# Calculated effective hole mass and band gap of crystals of space group R3m

The table lists the effective hole mass and band gap of 9 crystals of space group R3m, calculated with PBE+D3(BJ) in GPAW.

| crystal | hole mass (mₑ) | band gap (eV) |
|---|---|---|
| AlBBiAs | 0.1 | 0.3 |
| InSbSe3 | 0.4 | 0.4 |
| BiAsTeSe2 | 0.2 | 0.4 |
| WTeS | 0.8 | 0.5 |
| MoSeS | 0.8 | 0.7 |
| GaSe | 0.2 | 0.8 |
| YBiSe2S | 0.8 | 1.2 |
| LuTlPI | 0.5 | 1.6 |
| LiYPCl | 1.6 | 1.9 |

The largest effective hole mass in the table belongs to LiYPCl, at 1.6 mₑ. The smallest effective hole mass belongs to AlBBiAs, at 0.1 mₑ. Crystals with a larger effective hole mass tend to have a larger band gap. The tendency does not hold for WTeS and GaSe. Although WTeS has the larger effective hole mass, 0.8 mₑ compared with 0.2 mₑ, its band gap of 0.5 eV is smaller than the 0.8 eV of GaSe.